Calculations with PET-MAD-S 1.6, run in UPET 0.3.1, provide the formation energy, mean nearest-neighbour distance and density of the 11 crystals that contain silver below. The mean atomic mass does not come from the calculations. It follows from the formula.

| crystal | structure | formation energy (eV/atom) | mean nearest-neighbour distance (Å) | mean atomic mass (u) | density (g/cm³) |
|---|---|---|---|---|---|
| Cs2AgBiI2Br4 | I4/mmm | -1.331 | 3.1023 | 115.61 | 4.9 |
| Ag2AuBi | F-43m | 0.108 | 2.9917 | 155.42 | 12.5 |
| In2Ag | I4/mcm | -0.036 | 2.9249 | 112.50 | 8.3 |
| InCuAg5Sn | Pmm2 | 0.026 | 2.8796 | 104.55 | 9.7 |
| Li4Mg8GaAg3 | Pm-3m | -0.210 | 2.8505 | 38.47 | 3.5 |
| ScAlAg2 | Heusler | -0.325 | 2.8418 | 71.92 | 6.8 |
| In5AgAu4 | Pm | -0.169 | 2.7794 | 146.98 | 11.1 |
| Cu2AgSn | P3m1 | 0.131 | 2.6537 | 88.42 | 9.3 |
| AgBiF4 | Cmmm | -2.022 | 2.2865 | 65.47 | 6.0 |
| Li2AgF3 | P-3m1 | -2.499 | 2.0941 | 29.79 | 5.0 |
| AgAuF4 | I4/mcm | -1.295 | 2.0436 | 63.47 | 7.1 |

The table shows a tendency for the formation energy to be higher when the density is higher. AgBiF4 runs against this trend. Its density is higher than that of Li4Mg8GaAg3 (6.0 g/cm³ against 3.5 g/cm³), yet its formation energy is lower (-2.022 eV/atom against -0.210 eV/atom). A further exception involves In5AgAu4 and Cu2AgSn: In5AgAu4 has the higher density (11.1 g/cm³ against 9.3 g/cm³), yet its formation energy of -0.169 eV/atom is lower than the 0.131 eV/atom of Cu2AgSn.